The table below lists the surface energy and work function of 15 films with (001) faces, as they were calculated with PBE in GPAW.

<table>
<tr><th>crystal</th><th>crystal structure</th><th>film</th><th>surface energy (J/m²)</th><th>work function (eV)</th></tr>
<tr><td>CdSe(001)</td><td>rock salt</td><td>17.2 Å</td><td>0.217</td><td>5.09</td></tr>
<tr><td>ReTeS(001)</td><td>F-43m</td><td>10.2 Å</td><td>0.503</td><td>4.62</td></tr>
<tr><td>YSb(001)</td><td>rock salt</td><td>18.6 Å</td><td>0.529</td><td>4.17</td></tr>
<tr><td>In2Ni3Sb2(001)</td><td>C2/m</td><td>10.3 Å</td><td>0.853</td><td>4.46</td></tr>
<tr><td>CoNiSiGe(001)</td><td>P2_1</td><td>13.8 Å</td><td>0.947</td><td>4.49</td></tr>
<tr><td>Al4Cu(001)</td><td>C2/m</td><td>17.8 Å</td><td>0.958</td><td>4.22</td></tr>
<tr><td>Al(001)</td><td>fcc</td><td>8.0 Å</td><td>0.986</td><td>4.26</td></tr>
<tr><td>Pd(001)</td><td>fcc</td><td>3.9 Å</td><td>1.538</td><td>5.06</td></tr>
<tr><td>HfVGe(001)</td><td>I4/mmm</td><td>7.2 Å</td><td>1.810</td><td>3.21</td></tr>
<tr><td>HfWO4(001)</td><td>P2_1</td><td>15.6 Å</td><td>2.051</td><td>2.72</td></tr>
<tr><td>TiVSi4(001)</td><td>P2/c</td><td>8.1 Å</td><td>2.271</td><td>4.14</td></tr>
<tr><td>Co2MoB4(001)</td><td>Immm</td><td>12.4 Å</td><td>2.335</td><td>5.00</td></tr>
<tr><td>Rh(001)</td><td>fcc</td><td>23.0 Å</td><td>2.338</td><td>5.06</td></tr>
<tr><td>IrO2(001)</td><td>rutile</td><td>4.8 Å</td><td>2.555</td><td>4.81</td></tr>
<tr><td>W(001)</td><td>bcc</td><td>11.1 Å</td><td>4.014</td><td>4.10</td></tr>
</table>

No clear relation between the work function and the surface energy appeared in this table. A similar work function did not mean a similar surface energy. The crystals TiVSi4(001) and W(001) had a work function of 4.14 eV and 4.10 eV, but a surface energy of 2.271 J/m² and 4.014 J/m². Among the crystals of the table, W(001) had the highest surface energy, at 4.014 J/m², and CdSe(001) the lowest, at 0.217 J/m².